Listed: effective electron mass and minimum direct gap of 7 crystals that contain tin, computed with TPSS in VASP. A separate PBE relaxation preceded these calculations. The mean atomic mass is not a calculated result. It follows from the formula.

```
crystal	structure	mean atomic mass (u)	electron mass (mₑ)	minimum direct gap (eV)
GeSnC14	P-4m2	22.47	0.4	1.848
Si5SnC6	P3m1	27.60	0.4	2.358
SrCaSn2O6	P4/mmm	46.11	0.2	1.439
SnO2	P6_222	50.24	0.4	2.142
ZrHf2SnO8	Amm2	57.91	0.6	3.129
TiSnPb2O6	P4/mmm	67.70	0.3	2.264
Cs2SnI6	Fm-3m	127.33	0.3	0.388
```

A tendency is seen: as the minimum direct gap rises, the effective electron mass mostly rises with it. The trend is not followed by TiSnPb2O6 and GeSnC14. The minimum direct gap of TiSnPb2O6 is larger (2.264 eV, against 1.848 eV for GeSnC14), while the effective electron mass of TiSnPb2O6, at 0.3 mₑ, is smaller than the 0.4 mₑ of GeSnC14. Of all entries, ZrHf2SnO8 has the largest minimum direct gap (3.129 eV) and Cs2SnI6 the smallest (0.388 eV).